Crystals of four elements, minimum direct gaps

I calculated the minimum direct gaps of 6 crystals of four elements with HSEsol in the unnamed plane-wave code, and the table below lists the results. I used structures relaxed beforehand with r2SCAN+D3(BJ). Unlike the other columns, the mean atomic mass is not computed but read off the formula.

| crystal | mean atomic mass (u) | minimum direct gap (eV) |
|---|---|---|
| NaHf2HO5 (Cm) | 51.22 | 4.41 |
| WMoTe2Se2 (P3m1) | 115.49 | 1.54 |
| Mo3TeSeS4 (Cm) | 69.18 | 1.98 |
| W2MoSeS5 (Cm) | 78.10 | 2.12 |
| NaZr2HO5 (Cm) | 31.83 | 4.67 |
| GaIn3Se3S (P3m1) | 85.39 | 1.23 |

Of all rows, NaZr2HO5 shows the largest minimum direct gap, at 4.67 eV. The smallest minimum direct gap belongs to GaIn3Se3S, at 1.23 eV. The minimum direct gap and the mean atomic mass tend to move in opposite directions in this table, although a few rows break the pattern.

WMoTe2Se2 and GaIn3Se3S do not fit the trend: minimum direct gap 1.54 eV against 1.23 eV, yet mean atomic mass 115.49 u against 85.39 u, so the mean atomic mass of WMoTe2Se2 is higher. Mean minimum direct gap: 1.78 eV over the 3 crystals that contain sulfur, 3.54 eV over all others.